**Calculated effective hole mass, volume per atom, density and minimum direct gap of crystals that contain sulfur**

Calculations with rev-vdW-DF2 in Quantum ESPRESSO provided the effective hole mass, volume per atom, density and minimum direct gap for the 9 crystals that contain sulfur in the following table.

\begin{tabular}{lrrrrr}
\hline
crystal & structure & hole mass (mₑ) & volume per atom (Å³) & density (g/cm³) & minimum direct gap (eV) \\
\hline
GeS & Cmcm & 0.14 & 20.2 & 4.3 & 0.95 \\
GeSnS2 & Pmn2\_1 & 0.32 & 22.7 & 4.7 & 1.15 \\
GaInS2 & Cm & 0.39 & 22.2 & 4.7 & 1.64 \\
ZrSO & P3m1 & 0.48 & 17.2 & 4.5 & 2.07 \\
HgPbS2 & P3m1 & 0.68 & 30.5 & 6.4 & 0.76 \\
Li2S & rutile & 0.85 & 18.1 & 1.4 & 2.69 \\
Mo2Se3S & Pmn2\_1 & 0.95 & 19.9 & 6.4 & 1.18 \\
Na2S & rutile & 0.99 & 27.6 & 1.6 & 1.78 \\
Cs2S & rutile & 1.52 & 53.4 & 3.1 & 0.86 \\
\hline
\end{tabular}

Where the minimum direct gap is larger, the volume per atom is in most cases smaller. Compared with GeS, Na2S has the larger minimum direct gap (1.78 eV against 0.95 eV), but its volume per atom, 27.6 Å³, is larger than the 20.2 Å³ of GeS. Among these crystals, the largest minimum direct gap belongs to Li2S, at 2.69 eV, and the smallest to HgPbS2, at 0.76 eV.